**Young's modulus and minimum optical phonon frequency of crystals of space group Cmmm, calculated values**

Using SevenNet 0.13.0 with SevenNet-0, the Young's modulus and minimum optical phonon frequency were calculated for 14 crystals of space group Cmmm, and the results are collected below. Unlike the other columns, the mean atomic mass is determined by the formula alone.

| crystal | Young's modulus (GPa) | min. optical phonon at Γ (cm⁻¹) | mean atomic mass (u) |
|---|---|---|---|
| MnCu3 | 80 | 67.5 | 61.39 |
| Nb2CuRu | 82 | 18.7 | 87.61 |
| Al4NiIr2Ru | 119 | 77.0 | 81.52 |
| Zn2SiO4 | 131 | 80.8 | 31.83 |
| NbBiO4 | 142 | −127.7 | 60.98 |
| FeNi9Pt2 | 151 | 59.3 | 81.19 |
| YIn7N8 | 169 | 96.0 | 62.79 |
| FeCoNi6 | 171 | 123.8 | 58.37 |
| Ta2IrRuO8 | 175 | 16.8 | 65.27 |
| Ba3ZrNb2O9 | 191 | 71.3 | 55.53 |
| Te2SO9 | 228 | −755.2 | 35.94 |
| Re2MoO9 | 243 | −53.7 | 51.03 |
| YSc7N8 | 265 | 161.8 | 32.23 |
| YAl7N8 | 371 | 119.5 | 24.36 |

As a rule, though not without exception, the crystals with a higher Young's modulus show a lower mean atomic mass. The tendency does not hold for Ta2IrRuO8 and Zn2SiO4. Although Ta2IrRuO8 has a higher Young's modulus (175 GPa, against 131 GPa for Zn2SiO4), its mean atomic mass of 65.27 u is higher than the 31.83 u of Zn2SiO4. Of the crystals listed, 3 contain yttrium. Their mean Young's modulus is 268 GPa, while that of the others is 156 GPa. The Young's modulus ranges from 80 GPa for MnCu3 to 371 GPa for YAl7N8. A negative number among the phonon frequencies below stands for an imaginary frequency, which marks the structure as unstable in its present form.